Electron affinity and minimum direct gap in a set of films with (110) faces

Here we look at 12 films with (110) faces. Their electron affinity and minimum direct gap were calculated with PBEsol, using Quantum ESPRESSO 7.5, and are given in the table.

<table>
<tr><th>crystal</th><th>crystal structure</th><th>film</th><th>electron affinity (eV)</th><th>minimum direct gap (eV)</th></tr>
<tr><td>C(110)</td><td>diamond</td><td>5.0 Å, H-capped</td><td>1.2</td><td>2.3</td></tr>
<tr><td>SrF2(110)</td><td>fluorite</td><td>4.1 Å</td><td>1.2</td><td>5.9</td></tr>
<tr><td>ScAlN2(110)</td><td>P4/mmm</td><td>8.6 Å</td><td>2.4</td><td>1.3</td></tr>
<tr><td>SrCaS2(110)</td><td>–</td><td>8 Å, Ca at the surface</td><td>2.4</td><td>2.4</td></tr>
<tr><td>Na2Mg2SbAs(110)</td><td>Pmma</td><td>9.0 Å</td><td>3.2</td><td>0.9</td></tr>
<tr><td>GaAs(110)</td><td>–</td><td>8 Å, As at the surface</td><td>4.0</td><td>1.3</td></tr>
<tr><td>InCuSe2(110)</td><td>I-42d</td><td>8.2 Å</td><td>4.4</td><td>0.7</td></tr>
<tr><td>TlCuSe2(110)</td><td>I-42d</td><td>4.1 Å</td><td>4.6</td><td>0.2</td></tr>
<tr><td>Zn2CdO3(110)</td><td>I4/mmm</td><td>4.5 Å</td><td>4.7</td><td>1.3</td></tr>
<tr><td>GeO2(110)</td><td>C222_1</td><td>4.4 Å</td><td>4.8</td><td>3.6</td></tr>
<tr><td>NbBO4(110)</td><td>I4_1/amd</td><td>6.6 Å</td><td>5.1</td><td>2.9</td></tr>
<tr><td>MgV2O6(110)</td><td>C2/m</td><td>13.0 Å</td><td>5.2</td><td>2.2</td></tr>
</table>

For these crystals, the electron affinity does not follow the minimum direct gap in any obvious way. Of all the crystals in the table, SrF2(110) has the largest minimum direct gap (5.9 eV) and TlCuSe2(110) the smallest (0.2 eV).